The maximum zone-centre phonon frequency without LO shift, bulk modulus and estimated Vickers hardness of crystals that contain phosphorus

Calculations with PBE, run in VASP, supply the maximum zone-centre phonon frequency without LO shift, bulk modulus and estimated Vickers hardness of the 20 crystals that contain phosphorus in the table. Unlike the other columns, the mean atomic mass needs no calculation, since the formula fixes it.

| crystal | mean atomic mass (u) | max. phonon at Γ, no LO shift (cm⁻¹) | bulk modulus (GPa) | estimated Vickers hardness (GPa) |
|---|---|---|---|---|
| Al3PN2 (Imm2) | 23.3 | 636.22 | 139 | 12 |
| Al3P2N (I-4m2) | 26.2 | 526.32 | 104 | 9 |
| Al4GaP5 (I-4m2) | 33.3 | 466.76 | 82 | 7 |
| Al3AsP2 (I-4m2) | 36.3 | 430.16 | 77 | 7 |
| GaP (wurtzite) | 50.3 | 354.04 | 76 | 8 |
| Al5As2P3 (I-4m2) | 37.8 | 450.74 | 76 | 7 |
| Al5GaAs4P2 (Cm) | 47.2 | 402.67 | 71 | 6 |
| Al4As3P (P3m1) | 45.5 | 420.77 | 71 | 6 |
| Ga5As2P3 (R3m) | 59.1 | 360.55 | 70 | 7 |
| AlGa2As2P (Imm2) | 57.9 | 403.24 | 68 | 7 |
| Al4SbAsP2 (Amm2) | 45.8 | 400.83 | 68 | 6 |
| AlIn3P4 (P-43m) | 61.9 | 378.71 | 65 | 5 |
| Al4SbAs2P (R3m) | 51.3 | 422.55 | 64 | 6 |
| Ga4SbAsP2 (Cm) | 67.2 | 347.59 | 62 | 6 |
| Ga4SbAsP2 (Amm2) | 67.2 | 328.69 | 62 | 6 |
| In5AsP4 (Imm2) | 77.3 | 319.73 | 59 | 5 |
| AlIn2As2P (Cm) | 72.9 | 394.10 | 58 | 5 |
| AlIn3SbP3 (Amm2) | 73.3 | 391.53 | 56 | 5 |
| GaIn4As3P2 (Imm2) | 81.6 | 305.29 | 54 | 4 |
| GaIn3Sb3P (Pmm2) | 101.3 | 268.77 | 42 | 3 |

Crystals with a higher mean atomic mass tend to have a lower maximum zone-centre phonon frequency without LO shift. One exception involves AlIn2As2P and GaP. Although AlIn2As2P has the higher mean atomic mass, with 72.9 u against 50.3 u, its maximum zone-centre phonon frequency without LO shift of 394.10 cm⁻¹ is higher than that of GaP, 354.04 cm⁻¹.